### Calculated mean nearest-neighbour distance and surface energy for films that contain lanthanum

All values in this table were calculated with PET-OMAD-S, using UPET. It covers the mean nearest-neighbour distance and surface energy of 10 films that contain lanthanum.

| crystal | crystal structure | film | mean nearest-neighbour distance (Å) | surface energy (J/m²) |
|---|---|---|---|---|
| LaB6(111) | Pm-3m | 9.5 Å | 1.831 | 1.48 |
| LaY4N5(11-20) | R-3m | 3.5 Å | 2.167 | 1.45 |
| Ba3LaAs2(100) | Immm | 7.0 Å | 3.179 | 0.38 |
| LaSeF(11-20) | P6_3/mmc | 6.3 Å | 2.505 | 0.55 |
| Ba2LaNbO6(010) | C2/m | 12.1 Å | 2.149 | 0.86 |
| LaNiSi(110) | I4_1md | 5.9 Å | 2.462 | 0.99 |
| BaLaBi(010) | Imm2 | 10.4 Å | 3.391 | 0.37 |
| LaTe(001) | rock salt | 12.8 Å | 3.123 | 0.33 |
| LaCO(010) | C2/m | 7.9 Å | 1.959 | 0.65 |
| LaAu2(10-11) | P6/mmm | 5.4 Å | 2.860 | 0.75 |

As a rule, where the surface energy was higher, the mean nearest-neighbour distance was smaller. LaNiSi(110) and LaCO(010) went against this trend. LaNiSi(110) had the higher surface energy of the two (0.99 J/m² against 0.65 J/m²), yet its mean nearest-neighbour distance was larger: 2.462 Å against 1.959 Å. The surface energy ranged from 0.33 J/m² for LaTe(001) to 1.48 J/m² for LaB6(111).